### Distance to the site's neighbours and change in volume per atom of point defects in crystals that contain mercury, computed values

Listed here are 19 point defects in crystals that contain mercury together with their distance to the site's neighbours and change in volume per atom, which were computed with PET-OMat-S using UPET.

```
crystal        crystal structure                                           defect  mean distance to neighbours (Å)  change in volume (%)
Cd3HgSe2S2                  P3m1                       Cu-doped, cell of 32 atoms                            2.450                 -2.09
Hg2Pt                     P4/mmm                       Co-doped, cell of 24 atoms                            2.807                 -1.60
ZnCd2HgS4                   P3m1                       Al-doped, cell of 32 atoms                            2.313                 -1.49
HgS                       P6_3mc                                         5.56% Ga                            2.358                 -1.02
Cd4Hg2Se3S3                 P3m1                                         16.7% Ga                            2.369                 -0.85
HgTe                 zinc blende                                         12.5% Sb                            2.770                 -0.55
Ag2HgSnTe2Se2               Fmm2                       In-doped, cell of 32 atoms                            2.742                 -0.44
Zn3HgS4                       Pm  8.33% Al, +2% biaxial strain in the (010) plane                            2.318                 -0.08
MgCd2Hg2Te5                I-4m2                       Sb-doped, cell of 30 atoms                            2.766                  0.01
Mg2ZnCd2HgTe6                 C2                                         16.7% In                            2.872                  0.57
CdHgTeS                    P-4m2                       As-doped, cell of 32 atoms                            2.613                  0.58
HgZnTe2                     P3m1                                         11.1% Ga                            2.738                  0.71
Zn2Cd2HgS5                   R3m                       Se-doped, cell of 30 atoms                            2.570                  0.97
In2HgTe4                     I-4                                           25% Zr                            2.788                  1.18
Na4HgP2                     R-3m                       Si-doped, cell of 28 atoms                            2.448                  1.29
Hg4TeSe3                    P3m1                       Bi-doped, cell of 32 atoms                            2.986                  1.64
Al2HgS4                    P-42m                                         6.25% Cl                            2.634                  1.65
CdHg4S5                     Imm2                                           20% As                            2.646                  2.00
Zn3HgSe2S2                  Amm2                                           25% Sb                            2.593                  4.88
```

No consistent pattern links the distance to the site's neighbours to the change in volume per atom among the crystals listed.